**Electron affinity and maximum atomic spin moment for a set of films with (100) faces**

All values in the table are calculated. They cover the electron affinity and maximum atomic spin moment of 7 films with (100) faces and come from r2SCAN runs in the unnamed code. The geometries used here come from an earlier relaxation with PBEsol.

| crystal | crystal structure | film | electron affinity (eV) | max. spin moment of an atom (μB) |
|---|---|---|---|---|
| NbVO4(100) | Imm2 | 7.9 Å | 4.22 | 1.35 |
| MgFeF4(100) | – | 10 Å, F at the surface | 4.96 | 3.51 |
| Mg3Fe3H2F10(100) | – | 10 Å, H at the surface | 4.63 | 3.51 |
| MnCoF4(100) | Cmmm | 6.7 Å | 5.09 | 4.09 |
| HfVO4(100) | P2_1 | 4.8 Å | 4.93 | 0.67 |
| TiCrO4(100) | Pmn2_1 | 4.4 Å | 5.06 | 2.19 |
| Mn3Co3Cl2F10(100) | – | 10 Å, Cl at the surface | 5.62 | 4.23 |

Mn3Co3Cl2F10(100) has the largest maximum atomic spin moment in the table (4.23 μB), and HfVO4(100) the smallest maximum atomic spin moment (0.67 μB). Crystals with a larger electron affinity tend to have a larger maximum atomic spin moment as well. Not every pair fits. TiCrO4(100) has an electron affinity of 5.06 eV and Mg3Fe3H2F10(100) one of 4.63 eV, yet the maximum atomic spin moment of TiCrO4(100) (2.19 μB) is smaller than that of Mg3Fe3H2F10(100) (3.51 μB).